This table contains calculated effective electron mass, minimum direct gap and density for 9 crystals that contain germanium. Method: rVV10. Code: VASP.

| crystal | structure | electron mass (mₑ) | minimum direct gap (eV) | density (g/cm³) |
|---|---|---|---|---|
| Sc2Ge2O5 | P-3m1 | 0.7 | 1.2 | 4.355 |
| SrMoGeO6 | P312 | 0.8 | 1.8 | 4.722 |
| Sc2Ge2Se5 | P-3m1 | 0.2 | 0.8 | 4.750 |
| BaMoGeO6 | P312 | 0.8 | 1.6 | 4.938 |
| Sc4GeTe7 | P-3m1 | 0.7 | 1.0 | 5.203 |
| Sc2Ge2Te5 | P-3m1 | 0.5 | 0.9 | 5.388 |
| Y2Ge2Te5 | P-3m1 | 0.2 | 0.9 | 5.482 |
| GeSnO2 | P4mm | 0.3 | 2.1 | 5.520 |
| GeBi2Te4 | R-3m | 0.1 | 0.5 | 6.965 |

A larger effective electron mass mostly goes with a lower density in these crystals. A deviation: Sc2Ge2Te5 has effective electron mass 0.5 mₑ and density 5.388 g/cm³, while Sc2Ge2Se5 has effective electron mass 0.2 mₑ and density 4.750 g/cm³. Although the effective electron mass of Sc2Ge2Te5 is larger, its density is higher.